Below are the densities of states near the Fermi level of 10 crystals of four elements. We calculated them with LDA, using CP2K. Before these calculations, each crystal structure had been relaxed with r2SCAN+rVV10. Mean atomic mass comes from the chemical formula alone. No calculation was needed for it.

<table>
<tr><th>crystal</th><th>structure</th><th>DOS within 0.2 eV of the Fermi level (states/eV per atom)</th><th>mean atomic mass (u)</th></tr>
<tr><td>AlB3As2N2</td><td>P3m1</td><td>0.18</td><td>30</td></tr>
<tr><td>AlBAsN</td><td>R3m</td><td>0.15</td><td>32</td></tr>
<tr><td>GaB3As2N2</td><td>P3m1</td><td>0.15</td><td>35</td></tr>
<tr><td>InB3As2N2</td><td>P3m1</td><td>0.14</td><td>41</td></tr>
<tr><td>MgCdCu2O4</td><td>P4mm</td><td>0.28</td><td>41</td></tr>
<tr><td>MgZn2CdO4</td><td>P4mm</td><td>0.06</td><td>41</td></tr>
<tr><td>ZnCuSn2O4</td><td>P4mm</td><td>0.23</td><td>54</td></tr>
<tr><td>TlMo2BiO6</td><td>Pmm2</td><td>0.31</td><td>70</td></tr>
<tr><td>Mg2Ge2Te3Se3</td><td>Cm</td><td>0.16</td><td>81</td></tr>
<tr><td>Cd4TeSeS2</td><td>P4mm</td><td>0.14</td><td>90</td></tr>
</table>

The highest density of states near the Fermi level belongs to TlMo2BiO6, with 0.31 states/eV per atom. The lowest density of states near the Fermi level belongs to MgZn2CdO4, with 0.06 states/eV per atom. The mean atomic mass says little about the density of states near the Fermi level here. The two do not follow each other in any clear way.

Split the table in two. The 4 crystals that contain oxygen have a mean density of states near the Fermi level of 0.22 states/eV per atom. The others have a mean of 0.15 states/eV per atom. Going down a group gives a clean trend here: AlB3As2N2 0.18 states/eV per atom, GaB3As2N2 0.15 states/eV per atom, InB3As2N2 0.14 states/eV per atom. The density of states near the Fermi level decreases each time.